Worked example: volume per atom and density for elemental crystals

The volume per atom and density of 6 elemental crystals are given below. These values come from calculations with revTPSS in VASP.

```
crystal	volume per atom (Å³)	density (g/cm³)
Sr (P6_3/mmc)	54.47	2.7
Te (P3_121)	33.90	6.2
Te (C2/m)	31.79	6.7
Zr (P6/mmm)	22.58	6.7
Zr (bcc)	22.26	6.8
Tc (hcp)	14.10	11.5
```

The density and the volume per atom are roughly opposed here. A higher density generally comes with a smaller volume per atom. For Tc the density is 11.5 g/cm³, the highest value in the table. For Sr it is 2.7 g/cm³, the lowest value.